## Band gaps for a set of crystals that contain indium

The band gaps in the following table were computed in CP2K 2026.2 with PBEsol, for 9 crystals that contain indium. I should mention that the geometries were relaxed with r2SCAN before these calculations were done. The mean atomic mass is given by the formula alone, so it is not a calculated result.

\begin{tabular}{lrrr}
\hline
crystal & structure & mean atomic mass (u) & band gap (eV) \\
\hline
YScInN3 & Imm2 & 48.45 & 1.12 \\
ScInN2 & C2/m & 46.95 & 1.14 \\
In2O3 & R-3c & 55.53 & 1.02 \\
In3CoNi2 & Cmmm & 86.80 & 0.00 \\
Ga4In2Sb3N3 & Cm & 76.32 & 0.00 \\
YSc2In2N5 & Immm & 47.85 & 1.00 \\
AlIn5WO12 & P1 & 51.42 & 2.14 \\
NbInO4 & P2/c & 45.29 & 3.14 \\
TaInAg2O5 & P4mm & 65.72 & 0.00 \\
\hline
\end{tabular}

The 4 crystals that contain oxygen have a mean band gap of 1.58 eV, the others one of 0.65 eV. On the whole, the band gap tends to be smaller where the mean atomic mass is higher. Compare AlIn5WO12 and YSc2In2N5: the mean atomic mass is higher for AlIn5WO12 (51.42 u, against 47.85 u), but the band gap is larger (2.14 eV, against 1.00 eV).